### Crystals of space group C2/m: formation energy, volume per atom and density of states near the Fermi level

Here we turn to 12 crystals of space group C2/m. Their formation energy, volume per atom and density of states near the Fermi level, as calculated with PBE in GPAW, are listed in the table that follows. The mean atomic mass listed in the table follows from the formula of each crystal and does not depend on the calculations.

\begin{tabular}{lrrrr}
\hline
crystal & formation energy (eV/atom) & volume per atom (Å³) & mean atomic mass (u) & DOS within 0.2 eV of the Fermi level (states/eV per atom) \\
\hline
In3Ge2 & 0.15 & 24.18 & 97.9 & 0.4 \\
TaV4 & 0.04 & 14.58 & 76.9 & 1.7 \\
MnNi2Pt & -0.10 & 12.92 & 91.9 & 1.1 \\
Li2Ag5 & -0.11 & 17.13 & 79.0 & 0.3 \\
FeMoB8 & -0.13 & 7.97 & 23.8 & 0.1 \\
HfGa6W & -0.14 & 16.39 & 97.6 & 0.4 \\
GaAuTe2 & -0.14 & 24.89 & 130.5 & 0.5 \\
Hf4InAg & -0.14 & 21.65 & 156.1 & 0.5 \\
Ta3Te4 & -0.21 & 23.91 & 150.5 & 0.5 \\
Al6CuRu2 & -0.46 & 14.21 & 47.5 & 0.2 \\
ZrHfH4 & -0.53 & 8.94 & 45.6 & 0.2 \\
TaNbP2 & -0.59 & 16.63 & 84.0 & 0.6 \\
\hline
\end{tabular}

The volume per atom is largest for GaAuTe2, where it reaches 24.89 Å³, and smallest for FeMoB8, where it comes to 7.97 Å³. On the whole, crystals with a larger volume per atom also tend to have a higher mean atomic mass, although the trend is not without exceptions.

The tendency does not hold for In3Ge2 and Hf4InAg. With a larger volume per atom (24.18 Å³ against 21.65 Å³), In3Ge2 still has a lower mean atomic mass (97.9 u against 156.1 u). A further exception appears when we compare TaV4 with MnNi2Pt. Although TaV4 has a larger volume per atom than MnNi2Pt, 14.58 Å³ as opposed to 12.92 Å³, its mean atomic mass is lower, at 76.9 u compared with 91.9 u.

The volumes obtained with PBE generally lie slightly above the measured values, and the densities therefore slightly below.